This table gives density and mean nearest-neighbour distance for 12 crystals that contain lead, all values calculated with LAK in VASP 6.6.1.

| crystal | structure | density (g/cm³) | mean nearest-neighbour distance (Å) |
|---|---|---|---|
| PbS | rock salt | 7.08 | 3.04 |
| Ba2SrPbO | P4/mmm | 5.84 | 2.96 |
| PbCl2 | P4_2/mnm | 4.43 | 2.92 |
| Mg4SiPb | P4/mmm | 3.81 | 2.83 |
| SiSn2Pb | Pmm2 | 5.64 | 2.77 |
| PbF2 | fluorite | 7.64 | 2.59 |
| TiPbS3 | P4mm | 4.54 | 2.42 |
| CaZr2PbO6 | P4/mmm | 6.04 | 2.24 |
| BaNaRePbO6 | F-43m | 7.53 | 2.14 |
| MgPb2TeO6 | Fm-3m | 8.44 | 2.13 |
| Zr2SnPb3O9 | Cm | 7.97 | 2.13 |
| ZrTiSnPb3O9 | Cm | 8.01 | 2.09 |

The density broadly runs against the mean nearest-neighbour distance: crystals whose mean nearest-neighbour distance is larger mostly have a lower density. PbS departs from this: its mean nearest-neighbour distance is larger than that of TiPbS3 (3.04 Å against 2.42 Å), yet its density is higher (7.08 g/cm³ against 4.54 g/cm³).

Whether each of these crystals can be made is not shown by such calculations. Some of them exist only on paper.